**Calculated maximum shift of a host atom, maximum atomic spin moment and outward shift of the neighbours for lanthanum vacancies**

Using the unnamed code with PBEsol, maximum shift of a host atom, maximum atomic spin moment and outward shift of the neighbours were calculated for 16 lanthanum vacancies. The table gives the results.

| crystal | crystal structure | defect | max. shift of a host atom (Å) | max. spin moment of an atom (μB) | mean outward shift of neighbours (Å) |
|---|---|---|---|---|---|
| La2O3 | Ia-3 | La vacancy (site 2 of 2), cell of 39 atoms | 0.477 | 0.17 | 0.462 |
| LaTaSi2O8 | I-4m2 | La vacancy, cell of 47 atoms | 0.137 | 0.18 | −0.023 |
| NaLaZr2O6 | Imm2 | La vacancy, cell of 39 atoms | 0.530 | 0.22 | 0.460 |
| La5YO9 | Cm | La vacancy (site 1 of 5), cell of 44 atoms | 0.953 | 0.23 | 0.292 |
| La3YO6 | P3m1 | La vacancy (site 1 of 3), cell of 39 atoms | 1.200 | 0.24 | 0.365 |
| CsLaS2 | R-3m | La vacancy, +2% biaxial strain in the (0001) plane, cell of 27 atoms | 0.412 | 0.28 | 0.402 |
| LaCl3 | P6_3/m | La vacancy, cell of 23 atoms | 0.191 | 0.30 | 0.081 |
| LaScO3 | Pnma | La vacancy, cell of 39 atoms | 0.516 | 0.34 | 0.294 |
| LaGaO3 | Imma | La vacancy, cell of 29 atoms | 0.261 | 0.40 | 0.243 |
| LaNi5 | P6/mmm | La vacancy, cell of 35 atoms | 0.326 | 0.48 | −0.093 |
| LaTaO4 | C2/c | La vacancy, cell of 23 atoms | 0.276 | 0.51 | 0.156 |
| Ba2LaNbO6 | C2/m | La vacancy, cell of 39 atoms | 0.418 | 0.51 | −0.019 |
| LaOF | R-3m | La vacancy, cell of 23 atoms | 0.243 | 0.55 | 0.198 |
| LaMnSi2 | Cmcm | La vacancy, cell of 31 atoms | 0.102 | 1.81 | −0.040 |
| LiLa2FeO6 | R-3 | La vacancy, cell of 39 atoms | 0.167 | 2.15 | 0.138 |
| LaCrAsS | P4/nmm | La vacancy, cell of 31 atoms | 0.153 | 2.79 | −0.148 |

The outward shift of the neighbours ranges from −0.148 Å for the La vacancy in LaCrAsS to 0.462 Å for the La vacancy in La2O3. Broadly, where the outward shift of the neighbours is larger, the maximum shift of a host atom is larger too. Not every pair fits. The La vacancy in LiLa2FeO6 has 0.138 Å for the outward shift of the neighbours and the La vacancy in LaNi5 has −0.093 Å, but the maximum shift of a host atom of the La vacancy in LiLa2FeO6 (0.167 Å) is smaller than that of the La vacancy in LaNi5 (0.326 Å). A further exception: the La vacancy in LaGaO3 has the larger outward shift of the neighbours (0.243 Å against −0.019 Å for the La vacancy in Ba2LaNbO6), but its maximum shift of a host atom (0.261 Å) is smaller than the 0.418 Å of the La vacancy in Ba2LaNbO6. Mean outward shift of the neighbours: 0.233 Å for the 11 crystals that contain oxygen, 0.040 Å for all others.